**Table of outward shift of the neighbours and maximum shift of a host atom for silicon vacancies in crystals that contain tin**

The following table holds calculated outward shift of the neighbours and maximum shift of a host atom for 13 silicon vacancies in crystals that contain tin. The calculations used PBEsol and were run in VASP.

| crystal | crystal structure | defect | mean outward shift of neighbours (Å) | max. shift of a host atom (Å) |
|---|---|---|---|---|
| Si7Sn | I-42m | Si vacancy (site 2 of 3), cell of 31 atoms | −0.34 | 1.071 |
| Si4GeSnC4 | R3m | Si vacancy (site 3 of 4), cell of 29 atoms | 0.00 | 2.926 |
| Si2GeSn3N8 | Imm2 | Si vacancy, cell of 27 atoms | 0.48 | 0.825 |
| Si3Ge2SnN8 | Pm | Si vacancy (site 1 of 3), cell of 27 atoms | 0.41 | 0.875 |
| Si7GeSn2 | Imm2 | Si vacancy (site 3 of 7), cell of 29 atoms | −0.39 | 0.450 |
| Si3GeSnC3 | P3m1 | Si vacancy (next to 3 C), cell of 31 atoms | 0.05 | 1.960 |
| Li4Mg2SiSn | Cmm2 | Si vacancy, cell of 31 atoms | 0.03 | 0.204 |
| Si5Ge6Sn | Pmm2 | Si vacancy (site 1 of 3), cell of 23 atoms | −0.35 | 0.759 |
| Si4GeSnN8 | Pm | Si vacancy (site 1 of 4), cell of 27 atoms | 0.24 | 0.646 |
| Si5Sn3 | P3m1 | Si vacancy (site 4 of 5), cell of 31 atoms | −0.48 | 1.911 |
| Si14GeSn | Cm | Si vacancy (site 5 of 10), cell of 31 atoms | −0.37 | 1.129 |
| SiSn | Imm2 | Si vacancy (site 3 of 3), cell of 29 atoms | −0.45 | 1.886 |
| Si5GeSn2 | R3m | Si vacancy (next to 4 Sn), cell of 31 atoms | −0.32 | 0.422 |

No tendency connects the outward shift of the neighbours with the maximum shift of a host atom among these crystals. The largest outward shift of the neighbours in the table belongs to the Si vacancy in Si2GeSn3N8, the smallest outward shift of the neighbours to the Si vacancy in Si5Sn3.